The table lists the elastic constant C11 and lattice parameter a of 7 crystals of the Cu3Au type, calculated with PBE in the unnamed code. The mean atomic mass is fixed by the formula of each crystal.

| crystal | mean atomic mass (u) | C11 (GPa) | a (Å) |
|---|---|---|---|
| MnNi3 | 58 | 248.94 | 3.5651 |
| Sc3Tl | 85 | 88.73 | 4.5365 |
| InCd3 | 113 | 53.72 | 4.5756 |
| ScIn3 | 97 | 86.46 | 4.5390 |
| NbRh3 | 100 | 399.07 | 3.8915 |
| FeCo3 | 58 | 264.26 | 3.5459 |
| TiPd3 | 92 | 262.30 | 3.9249 |

NbRh3 has the highest elastic constant C11 in the set, 399.07 GPa, while InCd3 has the lowest elastic constant C11, 53.72 GPa. As a tendency, the lattice parameter a and the elastic constant C11 move in opposite directions. An exception appears when NbRh3 is compared with MnNi3. With a lattice parameter a of 3.8915 Å against 3.5651 Å, NbRh3 has the larger lattice parameter a, while its elastic constant C11 (399.07 GPa) is higher than that of MnNi3 (248.94 GPa).